This memo covers 12 crystals that contain aluminium. Their elastic constant C33 and transverse speed of sound come from SevenNet-l3i5 calculations run in SevenNet 0.13.0 and are given in the table that follows.

| crystal | structure | C33 (GPa) | transverse speed of sound (km/s) |
|---|---|---|---|
| TiAlBi2O6 | R3 | 135.8 | 2.25 |
| AlGa4As4N | I-4m2 | 98.9 | 2.35 |
| TiAl6W | P4/mmm | 178.5 | 2.59 |
| AlInFe2Co4 | P4/nmm | 232.8 | 2.67 |
| LuScAl2O6 | P3m1 | 58.5 | 3.05 |
| AlInO3 | R-3c | 270.8 | 3.15 |
| Al3NiCu | P3m1 | 232.3 | 3.18 |
| AlIn3O6 | R3 | 227.6 | 3.32 |
| AlB2SbP2 | P3m1 | 240.7 | 3.81 |
| VAl3O6 | R-3 | 374.9 | 5.04 |
| Al3P3N8 | P-6 | 451.4 | 5.32 |
| Al4CN2O | I-42m | 251.7 | 5.32 |

The highest elastic constant C33 in the table belongs to Al3P3N8, and the lowest elastic constant C33 belongs to LuScAl2O6. In most rows, a higher elastic constant C33 is paired with a higher transverse speed of sound. Treat this as a tendency, not a rule.

TiAlBi2O6 and LuScAl2O6 go against this tendency. The elastic constant C33 of TiAlBi2O6 (135.8 GPa) is higher than that of LuScAl2O6 (58.5 GPa), yet its transverse speed of sound (2.25 km/s) is lower than the transverse speed of sound of LuScAl2O6 (3.05 km/s). AlInFe2Co4 and AlIn3O6 are a further exception. The elastic constant C33 is higher for AlInFe2Co4 (232.8 GPa) than for AlIn3O6 (227.6 GPa), but the transverse speed of sound does not follow, since 2.67 km/s for AlInFe2Co4 is lower than 3.32 km/s for AlIn3O6.